**Crystals of space group Fm-3m: Debye temperature, mean nearest-neighbour distance and elastic constant C11**

Below are 10 crystals of space group Fm-3m. Their Debye temperature, mean nearest-neighbour distance and elastic constant C11 come from calculations with PBEsol in the unnamed code. These results say nothing about whether the crystals can be made. Some of them exist only on paper.

```
crystal    elastic Debye temperature (K)  mean nearest-neighbour distance (Å)  C11 (GPa)
LiPt7                                302                                2.741      349.1
Mg2Sc6N                              451                                2.418       96.7
Cu7Pd                                378                                2.555      221.2
Sc6Al2O                              494                                2.371      135.7
SrCaNb2O6                            545                                2.166      388.2
Ba2TaRuO6                            480                                2.165      353.5
Ba2TiRuO6                            558                                2.143      326.7
BaZr2PbO6                            482                                2.253      322.4
Cs2WI6                               105                                3.005       18.5
Ca6SnBiN2                            371                                2.620      114.1
```

In the table, the mean nearest-neighbour distance ranges from 2.143 Å for Ba2TiRuO6 to 3.005 Å for Cs2WI6. So Cs2WI6 has the largest mean nearest-neighbour distance and Ba2TiRuO6 the smallest mean nearest-neighbour distance. The mean nearest-neighbour distance and the Debye temperature tend to move in opposite directions. A crystal with a larger mean nearest-neighbour distance usually has a lower Debye temperature. The trend does not hold for Sc6Al2O and Ba2TaRuO6. Sc6Al2O has a mean nearest-neighbour distance of 2.371 Å and Ba2TaRuO6 one of 2.165 Å. Still, the Debye temperature of Sc6Al2O is higher: 494 K against 480 K.